Table of density of states near the Fermi level, surface energy and work function for films that contain titanium

Here are 6 films that contain titanium with their density of states near the Fermi level, surface energy and work function. The values come from PBEsol calculations run in Quantum ESPRESSO.

| crystal | crystal structure | film | DOS within 0.2 eV of the Fermi level (states/eV per atom) | surface energy (J/m²) | work function (eV) |
|---|---|---|---|---|---|
| TiAl2(001) | I4_1/amd | 18.1 Å | 0.435 | 1.767 | 4.328 |
| TiAlMoC(11-20) | P-3m1 | 6.0 Å | 0.796 | 2.812 | 3.705 |
| TiNbRu2(110) | P4/mmm | 4.3 Å | 0.843 | 2.428 | 4.406 |
| Ti2Sn(11-20) | P6_3/mmc | 9.4 Å | 0.950 | 1.543 | 4.356 |
| TiMo2(001) | Fmmm | 13.1 Å | 1.036 | 2.918 | 4.872 |
| TiW6(110) | C2/m | 4.3 Å | 1.062 | 3.666 | 4.558 |

- There is a rough trend. A larger work function usually comes with a higher density of states near the Fermi level.
- Compare TiAl2(001) and TiAlMoC(11-20): TiAl2(001) has a work function of 4.328 eV and TiAlMoC(11-20) one of 3.705 eV, so TiAl2(001) has the larger work function. Its density of states near the Fermi level is lower, though: 0.435 states/eV per atom for TiAl2(001), 0.796 states/eV per atom for TiAlMoC(11-20).
- TiW6(110) has the highest density of states near the Fermi level in the table at 1.062 states/eV per atom, and TiAl2(001) the lowest at 0.435 states/eV per atom.